Calculated values of formation energy and minimum direct gap for 8 crystals that contain arsenic follow. Method: r2SCAN, program: VASP 6.6.1. Mean atomic mass comes from the formula, not from the calculations.

| crystal | structure | formation energy (eV/atom) | minimum direct gap (eV) | mean atomic mass (u) |
|---|---|---|---|---|
| AlIn4As5 | R3m | -0.4204 | 0.414 | 86 |
| CdSiAs2 | I-42d | -0.2036 | 1.083 | 73 |
| Ca2Mg4Bi3As | P3m1 | -0.7858 | 1.032 | 88 |
| In4AsP3 | Amm2 | -0.3707 | 0.737 | 78 |
| Al3Ga3Sb2As4 | Cm | -0.4187 | 1.054 | 69 |
| AlIn5SbAs5 | Pm | -0.3842 | 0.250 | 91 |
| Al7Sb4As3 | Cm | -0.3875 | 1.370 | 64 |
| Ga6Sb2AsP3 | C2 | -0.3517 | 0.752 | 69 |

- Of all entries, Al7Sb4As3 reaches the largest minimum direct gap (1.370 eV), while AlIn5SbAs5 has the smallest (0.250 eV).
- Where the minimum direct gap is larger, the mean atomic mass is usually lower.
- Counterexample: Ca2Mg4Bi3As, minimum direct gap 1.032 eV, mean atomic mass 88 u, against In4AsP3, minimum direct gap 0.737 eV, mean atomic mass 78 u. The minimum direct gap is larger for Ca2Mg4Bi3As, the mean atomic mass higher.
- Mean minimum direct gap: 0.467 eV for the 3 entries that contain indium, 1.058 eV for the rest.